**Point defects in crystals that contain tellurium: change in volume per atom and distance to the site's neighbours**

The table below lists the change in volume per atom and distance to the site's neighbours of 10 point defects in crystals that contain tellurium, calculated with vdW-DF-cx in SIESTA.

| crystal | crystal structure | defect | change in volume (%) | mean distance to neighbours (Å) |
|---|---|---|---|---|
| Cd2TeSe | R3m | P-doped, cell of 28 atoms | -1.30 | 2.47 |
| HgZnTe2 | I-42d | Bi-doped, cell of 32 atoms | 0.19 | 2.73 |
| Mg4TeSeS2 | P3m1 | 12.5% As, −2% biaxial strain in the (0001) plane | 0.70 | 2.55 |
| GeSnTeSe | Pmn2_1 | 25% Bi, −3% biaxial strain in the (010) plane | 0.27 | 2.99 |
| W2TeSe3 | P3m1 | 16.7% Sb | -0.38 | 2.81 |
| GeTe | R3m | Ga-doped, cell of 32 atoms | -0.62 | 3.04 |
| ZnCd5Te6 | P3m1 | 20% Sb | -0.65 | 3.12 |
| W4Te3S5 | P3m1 | 11.1% Sb | -0.53 | 2.81 |
| LaAsTe | Pnma | 12.5% Se | 0.54 | 2.75 |
| MgCdHgTe3 | P3m1 | 16.7% Cu | -1.69 | 2.61 |

The change in volume per atom did not follow the distance to the site's neighbours in any clear way here. Of the crystals in the table, ZnCd5Te6 with 20% Sb had the largest distance to the site's neighbours (3.12 Å) and P-doped Cd2TeSe the smallest distance to the site's neighbours (2.47 Å).